Table of gap between filled and empty levels, change in volume per atom, maximum atomic spin moment and distance to the site's neighbours for vanadium-doped crystals

Listed here are the gap between filled and empty levels, change in volume per atom, maximum atomic spin moment and distance to the site's neighbours of 10 vanadium-doped crystals, each value calculated with PBEsol in the unnamed plane-wave code.

```
crystal      crystal structure                     defect  gap between filled and empty levels (eV)  change in volume (%)  max. spin moment of an atom (μB)  mean distance to neighbours (Å)
ZrTiO4                    C2/m  V-doped, cell of 36 atoms                                      0.58                -0.316                               0.7                           1.9136
GaP                zinc blende  V-doped, cell of 54 atoms                                      0.48                 0.037                               1.6                           2.3376
BaSrZrTiO6              P4_2/m  V-doped, cell of 40 atoms                                      0.13                -1.707                               0.7                           1.9589
CdCuAgSiTe4                I-4  V-doped, cell of 40 atoms                                      0.10                 0.025                               1.2                           2.5510
SrTiO3                    Amm2  V-doped, cell of 30 atoms                                      0.00                -1.129                               0.5                           1.9053
InGaZnO4                   R3m  V-doped, cell of 28 atoms                                      0.00                -2.081                               1.5                           2.0366
Mg3WN4                  Pmn2_1  V-doped, cell of 32 atoms                                      0.00                -1.016                               0.2                           1.8090
AgMo2BiO8                  I-4  V-doped, cell of 24 atoms                                      0.00                -2.738                               0.2                           1.7329
CaTiO3                    Pnma  V-doped, cell of 40 atoms                                      0.00                -0.560                               0.6                           1.9146
TiZnO3                     R3c  V-doped, cell of 40 atoms                                      0.00                -0.496                               0.8                           1.8384
```

- The distance to the site's neighbours of V-doped CdCuAgSiTe4, 2.5510 Å, is the largest in the table, and that of V-doped AgMo2BiO8, 1.7329 Å, is the smallest.
- As a rule, the distance to the site's neighbours and the maximum atomic spin moment rise together in this table, though not in every case.
- The tendency does not hold for V-doped CaTiO3 and V-doped TiZnO3. The distance to the site's neighbours of V-doped CaTiO3 is larger (1.9146 Å against 1.8384 Å), but its maximum atomic spin moment (0.6 μB) is smaller than that of V-doped TiZnO3 (0.8 μB).
- The maximum atomic spin moment of V-doped Mg3WN4 is 0.2 μB and that of V-doped TiZnO3 is 0.8 μB, although the distance to the site's neighbours of the two hardly differs (1.8090 Å and 1.8384 Å).
- Separating out the 7 crystals that contain oxygen gives a mean distance to the site's neighbours of 1.9000 Å for them and 2.2325 Å for the rest.